### Computed mean nearest-neighbour distance, density and band gap for a set of crystals of four elements

Listed: mean nearest-neighbour distance, density and band gap of 10 crystals of four elements. All values were calculated with PBEsol in Quantum ESPRESSO.

| crystal | structure | mean nearest-neighbour distance (Å) | density (g/cm³) | band gap (eV) |
|---|---|---|---|---|
| ZrVWC2 | R3m | 2.1226 | 9.7 | 0.00 |
| HfTiCuRu | P4mm | 2.6633 | 10.7 | 0.00 |
| BaSrPb2O6 | P4/mmm | 2.2994 | 7.9 | 0.00 |
| TaZnSbO6 | F-43m | 2.0368 | 6.5 | 0.00 |
| Ti2FeRuO6 | R3 | 1.9356 | 6.0 | 0.58 |
| Na2LiCuTe2 | P-6m2 | 2.8207 | 4.3 | 0.69 |
| Zr2TiGeO8 | C2/m | 1.9507 | 5.3 | 1.48 |
| Cs2Pb2Br5Cl | Fmm2 | 3.0358 | 4.9 | 1.69 |
| MgZn3Ge4O12 | C2 | 1.8070 | 5.3 | 2.12 |
| LiZr2BiO6 | R3 | 2.0845 | 6.3 | 3.09 |

Where the band gap is larger, the density is mostly lower. Against the tendency, the density of LiZr2BiO6 is higher than that of Na2LiCuTe2 (6.3 g/cm³ against 4.3 g/cm³), although LiZr2BiO6 has the larger band gap (3.09 eV against 0.69 eV).

The band gaps obtained with PBEsol are usually underestimated relative to measurement.